## Values of density of states near the Fermi level and Fermi velocity for crystals that contain selenium

The following 7 crystals that contain selenium are shown with density of states near the Fermi level and Fermi velocity. The calculations used r2SCAN and were run in the unnamed code. The geometries come from an earlier relaxation with PBEsol. The mean atomic mass is not a calculated result. It follows from the formula.

```
crystal,mean atomic mass (u),DOS within 0.2 eV of the Fermi level (states/eV per atom),mean Fermi velocity (×10⁵ m/s)
NaTiSe2 (R-3m),57.2,0.3,2.40
RbSe2 (I4/mmm),81.1,1.0,2.90
CrNiSe2 (P-3m1),67.2,0.3,3.60
FeCuSe2 (R-3m),69.3,0.5,4.38
PdSe (NiAs type),92.7,0.4,4.93
SnTeSe (P3m1),108.4,0.4,6.69
LaSe (rock salt),108.9,0.6,7.26
```

The Fermi velocity ranges from 2.40 ×10⁵ m/s for NaTiSe2 to 7.26 ×10⁵ m/s for LaSe. A higher mean atomic mass goes with a higher Fermi velocity in most cases here. RbSe2 and CrNiSe2 go against this. The mean atomic mass of RbSe2 is higher, 81.1 u against 67.2 u. Yet its Fermi velocity is lower, 2.90 ×10⁵ m/s against 3.60 ×10⁵ m/s.